Calculations were carried out with GPAW 26.7.0 at the r2SCAN+D3(BJ) level for 6 sheets that contain oxygen. The layer spacing, energy above the bulk and ionisation energy obtained are listed below.

| crystal | form | layer spacing (Å) | energy above the bulk (J/m²) | ionisation energy (eV) |
|---|---|---|---|---|
| CdMoTeO6 | 2 layers | 9.02 | 0.6 | 8.305 |
| BiClO | 2 layers | 7.49 | 0.4 | 7.708 |
| Ge2CO2 | 3 layers | 6.09 | 0.5 | 7.791 |
| AlHO2 | 5 layers | 5.98 | 1.0 | 5.993 |
| As2O3 | 3 layers | 4.47 | 0.2 | 6.236 |
| PtO2 | 3 layers | 4.11 | 0.5 | 7.204 |

The layer spacing and the ionisation energy are found to rise together in most cases. AlHO2 goes against this: its layer spacing is larger than that of PtO2 (5.98 Å against 4.11 Å), yet its ionisation energy is lower (5.993 eV against 7.204 eV). Of all entries, CdMoTeO6 has the highest ionisation energy and AlHO2 the lowest, with 8.305 eV and 5.993 eV respectively. For Ge2CO2 and AlHO2, the layer spacing is nearly identical (6.09 Å and 5.98 Å), but the ionisation energy differs markedly (7.791 eV and 5.993 eV).